The table covers 7 crystals of space group P-4m2 that contain sulfur. Their minimum optical phonon frequency and lattice parameter a were not measured but calculated, using PBEsol as implemented in ABINIT.

```
crystal,min. optical phonon at Γ (cm⁻¹),a (Å)
Mg2SeS,100,4.10
CuInS2,65,3.90
Cd2SeS,48,4.21
CdZnS2,68,3.93
Zn2SeS,76,3.89
MgHgS2,46,4.11
Hg2SeS,22,4.25
```

Where the minimum optical phonon frequency was higher, the lattice parameter a was mostly smaller. Mg2SeS and CuInS2 did not fit this. The minimum optical phonon frequency of Mg2SeS was higher (100 cm⁻¹ against 65 cm⁻¹), but its lattice parameter a, 4.10 Å, was larger than the 3.90 Å of CuInS2.

For the series Zn2SeS 3.89 Å, Cd2SeS 4.21 Å, Hg2SeS 4.25 Å, where one element was replaced by the next heavier one in its group each time, the lattice parameter a rose throughout. The 4 crystals that contain selenium had a mean lattice parameter a of 4.11 Å, the others one of 3.98 Å.